## Calculated maximum atomic spin moment and maximum gap near the Fermi level of point defects in crystals that contain sulfur

For 7 point defects in crystals that contain sulfur, the maximum atomic spin moment and maximum gap near the Fermi level given below were calculated at the r2SCANh level using VASP. All calculations start from geometries previously relaxed with PBEsol.

| crystal | crystal structure | defect | max. spin moment of an atom (μB) | max. gap near the Fermi level (eV) |
|---|---|---|---|---|
| MgCdS2 | P3m1 | Ag-doped, cell of 36 atoms | 0.2 | 2.3 |
| CdS | wurtzite | Au-doped, cell of 36 atoms | 0.3 | 1.3 |
| BaPbS2 | R-3m | Sb-doped, cell of 28 atoms | 0.2 | 1.4 |
| MgCdSeS | R3m | H interstitial, cell of 29 atoms | 0.1 | 2.3 |
| MnSO4 | Cmcm | 12.5% N | 4.3 | 1.6 |
| Mn2SiS4 | Pnma | Sb-doped, cell of 28 atoms | 4.5 | 0.7 |
| Be3CdSe3S | R3m | Sb-doped, cell of 32 atoms | 0.3 | 1.7 |

The maximum atomic spin moment ranges from 0.1 μB for the H interstitial in MgCdSeS to 4.5 μB for Sb-doped Mn2SiS4. In general, the maximum atomic spin moment is smaller where the maximum gap near the Fermi level is larger, although the trend is not strict.

The tendency does not hold for Sb-doped Be3CdSe3S and Sb-doped BaPbS2. Although Sb-doped Be3CdSe3S has a larger maximum gap near the Fermi level (1.7 eV, against 1.4 eV for Sb-doped BaPbS2), its maximum atomic spin moment of 0.3 μB is larger than the 0.2 μB of Sb-doped BaPbS2. Averaged over the 4 crystals that contain cadmium, the maximum atomic spin moment is 0.2 μB. For the remaining crystals the mean is 3.0 μB.